### Computed values for crystals that contain scandium: density of states near the Fermi level and formation energy

For 8 crystals that contain scandium I ran r2SCAN calculations in the unnamed code. The table shows the resulting density of states near the Fermi level and formation energy.

```
crystal    structure  DOS within 0.2 eV of the Fermi level (states/eV per atom)  formation energy (eV/atom)
ScPt       CsCl type                                                      0.533                      -1.322
ScCu       CsCl type                                                      0.633                      -0.291
YScGe         I4/mmm                                                      1.083                      -0.861
ScTiO3          R-3c                                                      0.163                      -3.326
Sc2CN           R-3m                                                      0.459                      -1.231
Sc2Al3Pd3      P-4m2                                                      0.684                      -0.691
Sc5As4Se        I4/m                                                      0.215                      -1.709
Lu3Sc5Se       P-62m                                                      1.042                      -0.413
```

- Crystals with a higher density of states near the Fermi level mostly have a higher formation energy as well, though not in every case.
- One case that doesn't fit is YScGe compared with ScCu. The density of states near the Fermi level of YScGe is 1.083 states/eV per atom and that of ScCu is 0.633 states/eV per atom, but the formation energy of YScGe (-0.861 eV/atom) is lower than the -0.291 eV/atom of ScCu.
- I get the highest formation energy for ScCu, -0.291 eV/atom, and the lowest formation energy for ScTiO3, -3.326 eV/atom.